Calculated formation energy and minimum direct gap of crystals that contain aluminium

Calculations with PBE+D3(BJ), run in Quantum ESPRESSO 7.5, provide the formation energy and minimum direct gap of the 11 crystals that contain aluminium listed below. The mean atomic mass given in the table is derived from the composition rather than from the calculations.

```
crystal            formation energy (eV/atom)  minimum direct gap (eV)  mean atomic mass (u)
AlB6N7 (Fmm2)                         -1.1450                    3.689                    14
AlB7P8 (Imm2)                          0.1827                    0.759                    22
AlB5P6 (Amm2)                          0.1499                    0.857                    22
AlGaO3 (R3m)                          -2.3137                    1.977                    29
Al2InBN4 (Amm2)                       -0.1063                    0.229                    29
AlGa2N3 (P3m1)                        -0.6162                    2.000                    35
Al2SeS (P-6m2)                        -0.7816                    2.346                    41
AlB5As6 (P-6m2)                        0.6709                    0.559                    44
NaAlBr4 (Cmmm)                        -1.3960                    2.155                    62
AlIn2As2P (I-4m2)                     -0.2532                    0.628                    73
AlInSe3 (Cm)                          -0.6141                    1.266                    76
```

The extremes of the minimum direct gap in this set are AlB6N7, at 3.689 eV, and Al2InBN4, at 0.229 eV, the former being the largest and the latter the smallest. A larger minimum direct gap is usually accompanied by a lower formation energy in this table. Not every crystal fits. Al2SeS has a larger minimum direct gap than AlGaO3 (2.346 eV against 1.977 eV), but a higher formation energy (-0.7816 eV/atom against -2.3137 eV/atom). AlB7P8 and Al2InBN4 also run against the tendency: the minimum direct gap is larger for AlB7P8, at 0.759 eV compared with 0.229 eV, while the formation energy of AlB7P8, 0.1827 eV/atom, is higher than that of Al2InBN4, -0.1063 eV/atom. For AlGaO3 the minimum direct gap is 1.977 eV and for AlGa2N3 it is 2.000 eV, nearly the same value, but the formation energy is -2.3137 eV/atom for the former and -0.6162 eV/atom for the latter.